### Formation energy and mean nearest-neighbour distance of crystals that contain gallium

For 13 crystals that contain gallium, the table gives formation energy and mean nearest-neighbour distance. The values come from PBEsol calculations that I run in VASP. Unlike the other columns, the mean atomic mass follows directly from the formula.

```
crystal        structure  mean atomic mass (u)  formation energy (eV/atom)  mean nearest-neighbour distance (Å)
Li3AlGaInO6           Cm                  27.4                     −2.2042                                 2.00
Cs3GaCl6           Fm-3m                  68.1                     −1.6927                                 2.76
LiGaSe2           Pna2_1                  58.7                     −0.8829                                 2.43
Ga2S3                 Cc                  47.1                     −0.6857                                 2.25
ScGa2InN4           R-3m                  44.4                     −0.5457                                 2.18
GaInCd4Ag2Se8       Amm2                  92.6                     −0.4702                                 2.55
Ga3As2N           Cmc2_1                  62.2                     −0.3031                                 2.13
Ga4SbAsP2             Pm                  67.2                     −0.2536                                 2.41
Ta3V3GaGe             R3                 104.8                     −0.1932                                 2.53
Ga2In2AsN3           R3m                  60.8                     −0.0892                                 2.08
GaInN2              Cmmm                  53.1                      0.0418                                 2.16
AlGaBi2           Pmc2_1                 128.7                      0.0962                                 2.74
GaGe               I-4m2                  71.2                      0.1049                                 2.64
```

As a rule, though not a strict one, a crystal with a larger mean nearest-neighbour distance also has a higher mean atomic mass. Cs3GaCl6 and Ta3V3GaGe go against this: Cs3GaCl6 has the larger mean nearest-neighbour distance (2.76 Å against 2.53 Å), yet its mean atomic mass is lower, 68.1 u against 104.8 u. I find the same kind of exception when I compare Ga2S3 with Ga3As2N. With 2.25 Å against 2.13 Å, Ga2S3 has the larger mean nearest-neighbour distance, and still its mean atomic mass is lower: 47.1 u, where Ga3As2N gives 62.2 u. Cs3GaCl6 and AlGaBi2 have nearly the same mean nearest-neighbour distance, 2.76 Å and 2.74 Å, but their mean atomic mass differs clearly: 68.1 u against 128.7 u. Cs3GaCl6 has the largest mean nearest-neighbour distance in the table, 2.76 Å, and Li3AlGaInO6 the smallest, 2.00 Å.